Below are 13 crystals that contain sodium with their electronic permittivity and mean nearest-neighbour distance. All values are calculated, with PBEsol in Quantum ESPRESSO.

\begin{tabular}{lrr}
\hline
crystal & electronic relative permittivity & mean nearest-neighbour distance (Å) \\
\hline
Na3BrCl2 (Immm) & 2.7 & 2.813 \\
NaBr (rock salt) & 2.9 & 2.965 \\
NaCu3O2 (R-3m) & 6.1 & 1.877 \\
Na3LiCl4 (Pm-3m) & 2.7 & 2.751 \\
Na2TiCl6 (Fm-3m) & 3.8 & 2.555 \\
Na3CaYTe4 (P-43m) & 5.0 & 2.996 \\
NaLiO (P4/nmm) & 3.0 & 2.118 \\
NaNO2 (Imm2) & 2.3 & 1.562 \\
NaLiNb2O6 (R3) & 5.3 & 1.964 \\
Na2BrCl (P4/mmm) & 2.7 & 2.891 \\
Na2O (antifluorite) & 3.2 & 2.388 \\
NaBr (CsCl type) & 3.2 & 3.175 \\
Cs2NaSbCl6 (Fm-3m) & 3.2 & 2.873 \\
\hline
\end{tabular}

There is no clear tendency linking the electronic permittivity with the mean nearest-neighbour distance among these crystals. The mean nearest-neighbour distance ranges from 1.562 Å for NaNO2 to 3.175 Å for NaBr (CsCl type).